## Band gap and effective electron mass of crystals of four elements

The table gives calculated values of the band gap and effective electron mass for 18 crystals of four elements. The calculations were done in VASP with PBEsol. For the relaxation of the crystal structures, PBE was used, a different method from the one behind these values. It should be said that the mean atomic mass is taken from the formula and not from the calculations.

| crystal | structure | band gap (eV) | mean atomic mass (u) | electron mass (mₑ) |
|---|---|---|---|---|
| Rb2CaMgF6 | Fm-3m | 6.58 | 35 | 0.5 |
| Sc2P3H3O9 | P6_3/m | 4.61 | 19 | 1.9 |
| Al2AsPO8 | I-4 | 4.39 | 24 | 0.8 |
| Zr2TiSiO8 | I-4 | 3.03 | 32 | 2.4 |
| LaSc2AlO6 | P3m1 | 2.97 | 35 | 1.9 |
| Sc2AlBiO6 | R3 | 2.75 | 42 | 1.0 |
| ZnCdSi2O6 | R3 | 2.70 | 33 | 0.3 |
| La2ZrPbO6 | R-3 | 2.53 | 67 | 2.2 |
| KScTi2O6 | Amm2 | 2.49 | 28 | 4.4 |
| VBi2AsO8 | I-4 | 2.38 | 56 | 2.3 |
| YScAlN3 | Cc | 2.24 | 34 | 0.9 |
| AlGaIn2O6 | Cm | 1.76 | 42 | 0.2 |
| MgZnSn4O10 | Amm2 | 1.18 | 45 | 0.2 |
| MgPbSeS | P3m1 | 1.06 | 86 | 0.7 |
| Al2GeSnO6 | R3 | 1.03 | 34 | 0.7 |
| SrSn2PbO6 | P4/mmm | 0.95 | 63 | 0.2 |
| Ba7CaSn8O24 | Pm-3m | 0.42 | 58 | 0.1 |
| BiSbTe2S | C2/m | 0.39 | 124 | 0.2 |

The band gap ranges from 0.39 eV for BiSbTe2S up to 6.58 eV for Rb2CaMgF6. On the whole, the mean atomic mass tends to be lower where the band gap is larger. An exception is La2ZrPbO6: its band gap is larger than that of Al2GeSnO6 (2.53 eV against 1.03 eV), yet its mean atomic mass is higher (67 u against 34 u). The 4 crystals that contain tin have a mean band gap of 0.90 eV, while the others have a mean band gap of 2.85 eV.

The calculations describe the crystals as they would be, but they do not show whether all of them can be made. Some exist only on paper.